This table gives calculated values of the mean nearest-neighbour distance and band gap for 8 films with (100) faces. The calculations used r2SCAN as implemented in VASP.

| crystal | crystal structure | film | mean nearest-neighbour distance (Å) | band gap (eV) |
|---|---|---|---|---|
| HfO2(100) | C2/m | 6.3 Å | 1.962 | 3.67 |
| CdSeO4(100) | Pmn2_1 | 6.6 Å | 1.747 | 3.00 |
| Ag3PS4(100) | Pmn2_1 | 7.5 Å | 2.202 | 2.43 |
| Cd2SeS(100) | Pmn2_1 | 4.2 Å | 2.500 | 2.39 |
| Al2B3As5(100) | C2 | 12.4 Å | 2.171 | 1.04 |
| In(100) | I4/mmm | 11.5 Å | 3.236 | 0.00 |
| TaTe4(100) | P4/mcc | 19.9 Å | 2.887 | 0.00 |
| TlAuSe2(100) | I-4m2 | 3.7 Å | 2.542 | 0.00 |

The mean nearest-neighbour distance ranges from 1.747 Å for CdSeO4(100) to 3.236 Å for In(100). As a rule, a larger band gap goes with a smaller mean nearest-neighbour distance, though the pattern is not strict. The trend does not hold everywhere. Compared with CdSeO4(100), HfO2(100) has a larger band gap (3.67 eV against 3.00 eV), but its mean nearest-neighbour distance is larger (1.962 Å against 1.747 Å).